### Calculated bulk modulus and Young's modulus of crystals that contain silicon

Calculations with MACE-MPA-0 in MACE provided the bulk modulus and Young's modulus of the 11 crystals that contain silicon in the table.

```
crystal               bulk modulus (GPa)  Young's modulus (GPa)
Zr2Ni2PtRuSi4 (C222)                 184                  202.3
TaWSiC (C2/m)                        258                  248.2
PdPt5Si5Ge (Pm)                      172                  168.2
NiPtSi (P-62m)                       199                  115.5
HfTi3Si6Ge2 (P2)                     149                  232.9
TiSiGeSnO8 (P1)                       17                   31.9
Si5GeSn2C2 (Cm)                       86                   98.8
Cd4SiGeO8 (P2/m)                     154                  143.9
Si3Sn (Fmm2)                          59                   54.2
CoPt3Si2Ge2 (Pm)                     173                  170.5
ZrTa2NbSi3Ge (Pm)                    144                  169.6
```

Of the crystals in the table, TaWSiC has the highest Young's modulus (248.2 GPa) and TiSiGeSnO8 the lowest Young's modulus (31.9 GPa). Crystals with a higher Young's modulus tend to have a higher bulk modulus, although not without exception. One deviation concerns HfTi3Si6Ge2 and NiPtSi: with 232.9 GPa against 115.5 GPa, HfTi3Si6Ge2 has the higher Young's modulus, yet its bulk modulus, 149 GPa, is lower than the 199 GPa of NiPtSi. Grouping the table by whether the crystals contain tin gives a mean Young's modulus of 61.6 GPa for those 3 crystals and 181.4 GPa for the others.